The values below are calculated, not measured. They give the onset of strong absorption and refractive index at 193 nm of 6 crystals that contain copper, from r2SCAN (shifted to the B3LYP gap) runs in VASP.

\begin{tabular}{lrrr}
\hline
crystal & structure & onset of absorption above 10 per μm (eV) & refractive index at 193 nm \\
\hline
CuBSe2 & I-42d & 3.882 & 2.066 \\
CuBSeS & I2\_12\_12\_1 & 4.102 & 2.385 \\
CuBSeS & P-4 & 4.150 & 2.425 \\
In4Cu4SeS7 & Imm2 & 2.668 & 2.510 \\
In4Cu4Se5S3 & Imm2 & 2.354 & 2.514 \\
In4Cu4Se7S & Imm2 & 2.234 & 2.564 \\
\hline
\end{tabular}

The table shows a trend. When the refractive index at 193 nm is higher, the onset of strong absorption is mostly lower. CuBSe2 and CuBSeS (P-4) are a counterexample. With 2.425 against 2.066, CuBSeS (P-4) has the higher refractive index at 193 nm. But its onset of strong absorption is higher: 4.150 eV, against 3.882 eV for CuBSe2.

The refractive index at 193 nm averages 2.529 over the 3 crystals that contain indium. Over the other crystals it averages 2.292. The refractive index at 193 nm is highest for In4Cu4Se7S (2.564) and lowest for CuBSe2 (2.066). Keep in mind that these calculations do not show whether every crystal can be made. Some exist only on paper.